### Films with (110) faces: mean nearest-neighbour distance, surface energy and work function

Calculations with r2SCAN in VASP 6.6.1 give the mean nearest-neighbour distance, surface energy and work function of the 10 films with (110) faces shown in the table.

| crystal | crystal structure | film | mean nearest-neighbour distance (Å) | surface energy (J/m²) | work function (eV) |
|---|---|---|---|---|---|
| NiPdSi2(110) | Pmm2 | 9.1 Å | 2.342 | 0.84 | 4.775 |
| ZrAlMoN3(110) | I4mm | 6.5 Å | 2.027 | 1.40 | 2.982 |
| AuSn(110) | CsCl type | 12.3 Å | 2.958 | 0.39 | 4.336 |
| ScAg(110) | CsCl type | 14.4 Å | 2.889 | 1.26 | 3.681 |
| IrGeP(110) | Pmn2_1 | 10.1 Å | 2.329 | 1.38 | 4.922 |
| AlRu(110) | CsCl type | 8.4 Å | 2.572 | 2.44 | 4.769 |
| TiAlNi2(110) | Heusler | 6.2 Å | 2.452 | 1.97 | 4.234 |
| ZrHf2CN2(110) | I4mm | 6.8 Å | 2.219 | 1.70 | 2.511 |
| NbAlNi2(110) | Heusler | 8.4 Å | 2.466 | 2.11 | 4.334 |
| PdSn4(110) | Ccce | 5.6 Å | 2.695 | 0.49 | 4.496 |

At one end of the work function range stands IrGeP(110) with 4.922 eV. At the other end stands ZrHf2CN2(110) with 2.511 eV. Within this set, the surface energy does not follow the work function in any clear way. Although the work function of AuSn(110) (4.336 eV) nearly equals that of NbAlNi2(110) (4.334 eV), the surface energy differs clearly, 0.39 J/m² for AuSn(110) and 2.11 J/m² for NbAlNi2(110).